## Films with (001) faces that contain oxygen: computed band gap, electron affinity and ionisation energy

For 12 films with (001) faces that contain oxygen, the band gap, electron affinity and ionisation energy given here come from LDA calculations run in SIESTA 5.4.2. Structures used here come from an earlier relaxation with PBEsol.

| crystal | crystal structure | film | band gap (eV) | electron affinity (eV) | ionisation energy (eV) |
|---|---|---|---|---|---|
| SiO2(001) | P4_12_12 | 7.0 Å | 3.60 | 4.811 | 8.41 |
| HfGeO4(001) | I4_1/a | 10.4 Å | 3.69 | 4.086 | 7.77 |
| TiGeO4(001) | I4_1/a | 7.7 Å | 2.89 | 4.878 | 7.77 |
| MgTa2O6(001) | P4_2/mnm | 18.4 Å | 2.58 | 4.997 | 7.58 |
| Al2O3(001) | C2/m | 16.4 Å | 2.84 | 4.135 | 6.97 |
| MgGeO3(001) | C2/c | 10.2 Å | 2.35 | 4.086 | 6.44 |
| Ag2CO3(001) | P2_1/m | 9.8 Å | 1.14 | 5.218 | 6.36 |
| MgSiO3(001) | C2/m | 22.1 Å | 2.72 | 3.552 | 6.27 |
| HfPbO3(001) | Pnma | 8.7 Å | 1.89 | 3.671 | 5.56 |
| MgZnO2(001) | I4_1/amd | 6.4 Å | 1.54 | 3.313 | 4.85 |
| Ba2ZnO3(001) | C2/c | 12.4 Å | 2.48 | 1.308 | 3.79 |
| Ba2PbO4(001) | I4/mmm | 6.6 Å | 1.70 | 1.849 | 3.55 |

Crystals with a higher ionisation energy mostly have a larger band gap as well, though not without exception. Ag2CO3(001) and Ba2ZnO3(001) go against this tendency: Ag2CO3(001) has the higher ionisation energy (6.36 eV against 3.79 eV), yet its band gap is smaller (1.14 eV against 2.48 eV). The band gaps span 1.14 eV (Ag2CO3(001)) to 3.69 eV (HfGeO4(001)).